# Worked example: minimum direct gap, effective electron mass and effective hole mass of crystals of space group R3m that contain selenium

The minimum direct gap, effective electron mass and effective hole mass of 9 crystals of space group R3m that contain selenium appear in the table that follows. They come from calculations with WC, carried out in SIESTA. The mean atomic mass listed here is fixed by the formula and is not part of the computed data.

```
crystal      minimum direct gap (eV)  electron mass (mₑ)  hole mass (mₑ)  mean atomic mass (u)
CdSnTeSe                       0.895               0.439           0.307                109.42
ZnPbSeS                        1.558               0.431           0.448                 95.90
NaSbSeO                        1.783               0.300           1.146                 59.93
Zn3Be2Se2S3                    2.156               0.202           0.461                 46.83
Zn3Cd2SeS4                     1.367               0.137           0.322                 62.82
Zn5Se4S                        1.428               0.113           0.267                 67.48
Zn3Cd2Se2S3                    0.824               0.110           0.347                 67.51
Mg3Hg2SeS4                     0.337               0.096           0.227                 68.13
Zn2TeSe                        0.540               0.081           0.186                 84.33
```

As a general tendency, where the effective electron mass is larger, the minimum direct gap is larger too. Compare CdSnTeSe with Zn3Be2Se2S3: CdSnTeSe has the larger effective electron mass, 0.439 mₑ as against 0.202 mₑ, and yet its minimum direct gap (0.895 eV) is smaller than that of Zn3Be2Se2S3 (2.156 eV).